A table of c-axis phonon-limited resistivity at 300 K, elastic constant C44 and volume per atom for crystals of space group P-3m1 that contain carbon

The table below lists the c-axis phonon-limited resistivity at 300 K, elastic constant C44 and volume per atom of 9 crystals of space group P-3m1 that contain carbon, all calculated with PBEsol in the unnamed plane-wave code.

| crystal | c-axis phonon-limited resistivity at 300 K (μΩ cm) | C44 (GPa) | volume per atom (Å³) |
|---|---|---|---|
| HfV2C3 | 56.28 | 235 | 9.858 |
| HfTi2C3 | 12.99 | 195 | 10.687 |
| Ta2NbC3 | 17.41 | 269 | 10.967 |
| TiNbC2 | 50.35 | 131 | 11.076 |
| HfTa2C3 | 16.68 | 260 | 11.322 |
| HfNb2C3 | 22.28 | 240 | 11.387 |
| Nb4Ru2CN | 90.62 | 64 | 13.463 |
| Ta2Nb4C3 | 25.40 | 73 | 13.754 |
| Zr3C2 | 63.29 | 31 | 15.283 |

- On the whole, crystals with a higher c-axis phonon-limited resistivity at 300 K tend to have a lower elastic constant C44, although the trend is not without exceptions.
- HfV2C3 and Ta2Nb4C3 run against this tendency. Although the c-axis phonon-limited resistivity at 300 K of HfV2C3 is higher, 56.28 μΩ cm as against 25.40 μΩ cm, its elastic constant C44 (235 GPa) is higher than that of Ta2Nb4C3 (73 GPa).
- The elastic constant C44 is highest for Ta2NbC3 (269 GPa) and lowest for Zr3C2 (31 GPa).